# Minimum direct gaps across crystals of four elements, computed values

This report covers 13 crystals of four elements. Their minimum direct gaps were obtained from LDA calculations carried out with FLEUR MaX-R8.1. Before these calculations, the structures had already been relaxed with PBE. Unlike the other columns, the mean atomic mass needs no calculation. It follows from the formula.

```
crystal     structure  minimum direct gap (eV)  mean atomic mass (u)
BaCaZr2O6      P4/mmm                    3.430                  45.6
BaSrZr2O6      P4/mmm                    3.399                  50.3
Mg2TiSiO6          R3                    3.358                  22.1
BaHf2SnO6      P4/mmm                    3.090                  70.9
LaAl2BiO6       I-42m                    2.450                  49.8
TiTaAlO6       P4_2nm                    1.866                  39.1
AlGaIn2O6       P-6m2                    1.818                  42.2
Ba2MgTeO6       Fm-3m                    1.687                  52.3
AlBSbP            R3m                    1.374                  47.6
La2TiSnO6         R-3                    1.371                  54.0
K6IBrO2        P4/mmm                    0.772                  47.3
YScAlN3          I4mm                    0.471                  33.8
Cs2SnI4Br2       Imm2                    0.345                 116.9
```

The largest minimum direct gap belongs to BaCaZr2O6 (3.430 eV), the smallest minimum direct gap to Cs2SnI4Br2 (0.345 eV). In this table the mean atomic mass and the minimum direct gap show no clear relation to each other.